**Crystals that contain sulfur: calculated effective electron mass and density**

Listed below are the effective electron mass and density of 14 crystals that contain sulfur, as calculated using PBEsol and the VASP code. The values of the mean atomic mass derive from the formula of each crystal, not from the calculations.

| crystal | electron mass (mₑ) | mean atomic mass (u) | density (g/cm³) |
|---|---|---|---|
| Cd6SeS5 (P3m1) | 0.100 | 76.14 | 4.975 |
| Cd5HgSe3S3 (Cm) | 0.055 | 91.31 | 5.699 |
| MgZn7Se2S6 (P3m1) | 0.155 | 52.02 | 4.229 |
| MgZnCdHgS4 (P3) | 0.135 | 66.37 | 4.803 |
| Cs2PdPt2S4 (C2/m) | 1.417 | 98.96 | 6.255 |
| Zr2SN2 (P6_3/mmc) | 0.424 | 48.50 | 5.656 |
| Al2PbS4 (Cccm) | 0.505 | 55.63 | 4.105 |
| ZnCu2GeS4 (Aem2) | 0.116 | 49.17 | 4.479 |
| AgHgAsS3 (Cc) | 0.647 | 79.93 | 6.176 |
| GeSn3S8 (C2) | 0.317 | 57.10 | 3.569 |
| Ge2SeS3 (C2) | 0.682 | 53.40 | 3.651 |
| Zn4Te2SeS (Pm) | 0.104 | 78.47 | 5.364 |
| Zn3HgS4 (Cm) | 0.129 | 65.62 | 5.268 |
| Na2MgSeS (I2_12_12_1) | 0.264 | 36.26 | 2.312 |

- Among the crystals considered, Cs2PdPt2S4 has the highest density (6.255 g/cm³) and Na2MgSeS the lowest (2.312 g/cm³).
- The density tends to be higher where the mean atomic mass is higher, although the trend is not strict.
- An exception is GeSn3S8: its mean atomic mass (57.10 u) is higher than that of Zr2SN2 (48.50 u), yet its density (3.569 g/cm³) is lower than that of Zr2SN2 (5.656 g/cm³).
- Although the atoms of GeSn3S8 are heavier, it is the less dense of the two because they take up more room, with a volume per atom of 26.57 Å³ against 14.24 Å³ for Zr2SN2. Since density is the mean atomic mass divided by the volume per atom, this accounts for the difference entirely.